### The minimum direct gap, formation energy and volume per atom of crystals that contain lead

Calculations with HSE06 in the unnamed code provided the minimum direct gap, formation energy and volume per atom of 9 crystals that contain lead, which are listed in the table below.

<table>
<tr><th>crystal</th><th>structure</th><th>minimum direct gap (eV)</th><th>formation energy (eV/atom)</th><th>volume per atom (Å³)</th></tr>
<tr><td>SiPbO3</td><td>cubic perovskite</td><td>4.247</td><td>−1.79</td><td>10.1</td></tr>
<tr><td>ZrAl2PbO6</td><td>R32</td><td>3.924</td><td>−2.60</td><td>10.4</td></tr>
<tr><td>ZrSnPb2O6</td><td>Pmm2</td><td>3.956</td><td>−1.96</td><td>14.1</td></tr>
<tr><td>SrPbO3</td><td>I4/mcm</td><td>0.861</td><td>−1.67</td><td>14.6</td></tr>
<tr><td>SiPbO4</td><td>F-43m</td><td>3.044</td><td>−1.55</td><td>23.8</td></tr>
<tr><td>Pb2SeS</td><td>P4/mmm</td><td>0.694</td><td>−0.58</td><td>28.0</td></tr>
<tr><td>SnPb4TeSe4</td><td>R3m</td><td>0.640</td><td>−0.53</td><td>29.9</td></tr>
<tr><td>Pb6Te3SeS2</td><td>Pmmm</td><td>0.433</td><td>−0.45</td><td>31.3</td></tr>
<tr><td>Pb2TeSe</td><td>C2/m</td><td>0.982</td><td>−0.52</td><td>32.0</td></tr>
</table>

The formation energy and the volume per atom tend to rise together: where the formation energy is higher, the volume per atom is mostly larger too. One counterexample is SiPbO3, whose formation energy of −1.79 eV/atom is higher than that of ZrAl2PbO6 (−2.60 eV/atom). Its volume per atom of 10.1 Å³ is nevertheless smaller than the 10.4 Å³ found for ZrAl2PbO6. A mean formation energy of −0.52 eV/atom is found for the 4 crystals that contain selenium, compared with −1.91 eV/atom for the rest.